Below are 13 films with (100) faces that contain oxygen. For each, the mean nearest-neighbour distance and surface energy are given. The values come from rigid-ion Morse calculations in LAMMPS.

| crystal | crystal structure | film | mean nearest-neighbour distance (Å) | surface energy (J/m²) |
|---|---|---|---|---|
| Mg3Zn2O5(100) | C2/m | 4.4 Å | 1.9170 | 2.91 |
| MgZnO2(100) | Cmmm | 15.5 Å | 1.9251 | 2.90 |
| Mg4ZnO5(100) | C2/m | 17.2 Å | 2.0411 | 2.87 |
| SiGeO4(100) | Cmmm | 12.1 Å | 1.7675 | 1.97 |
| TiSnO4(100) | I-4m2 | 7.7 Å | 1.9052 | 1.67 |
| GeSnO4(100) | I-4m2 | 5.8 Å | 1.8496 | 1.64 |
| Sc2O3(100) | C2/m | 5.6 Å | 2.0803 | 1.48 |
| MgZn5O6(100) | C2 | 14.5 Å | 1.9424 | 1.28 |
| MgSiO3(100) | C2/m | 15.5 Å | 1.7566 | 1.23 |
| MgGeO3(100) | C2/m | 11.6 Å | 1.8506 | 1.16 |
| BaSrTiO4(100) | I4mm | 5.9 Å | 2.1485 | 1.10 |
| Sr2TiO4(100) | I4/mmm | 5.8 Å | 2.1100 | 1.10 |
| TiO2(100) | C2/m | 5.9 Å | 1.8387 | 1.02 |

Sorting by surface energy gives no clear order in the mean nearest-neighbour distance. The mean nearest-neighbour distance is largest for BaSrTiO4(100), 2.1485 Å, and smallest for MgSiO3(100), 1.7566 Å.